Computed elastic constant C13, formation energy and elastic constant C12 across crystals of space group R-3m

We report the elastic constant C13, formation energy and elastic constant C12 of 9 crystals of space group R-3m, calculated at the SevenNet-l3i5+D3(BJ) level with SevenNet 0.13.0.

| crystal | C13 (GPa) | formation energy (eV/atom) | C12 (GPa) |
|---|---|---|---|
| Zr3Hf2O10 | 199.08 | −3.4339 | 164.11 |
| HfGe5N8 | 103.39 | −0.3251 | 145.93 |
| Sc5Al3N8 | 101.53 | −1.7784 | 147.19 |
| LiAsO2 | 101.35 | −1.2223 | 121.56 |
| Sr3Nb2O8 | 70.85 | −2.8766 | 44.52 |
| Ba2HgB2O6 | 54.52 | −2.3167 | 115.92 |
| NaN3 | 25.01 | −0.2335 | 16.28 |
| KN3 | 18.16 | −0.2862 | 16.78 |
| Li3AgH4 | 2.87 | −0.2372 | 79.74 |

In general, elastic constant C13 falls as formation energy rises in this set. For HfGe5N8 and Sr3Nb2O8, the trend is reversed: −0.3251 eV/atom against −2.8766 eV/atom in formation energy, but 103.39 GPa against 70.85 GPa in elastic constant C13, so the elastic constant C13 of HfGe5N8 is higher. A further exception is LiAsO2: its formation energy of −1.2223 eV/atom is higher than the −2.3167 eV/atom of Ba2HgB2O6, yet its elastic constant C13 of 101.35 GPa is higher than that of Ba2HgB2O6 (54.52 GPa). With −0.2335 eV/atom, the formation energy of NaN3 is the highest in the set. At the other end, Zr3Hf2O10 has −3.4339 eV/atom. The 4 crystals that contain oxygen have a mean formation energy of −2.4624 eV/atom, the others −0.5721 eV/atom.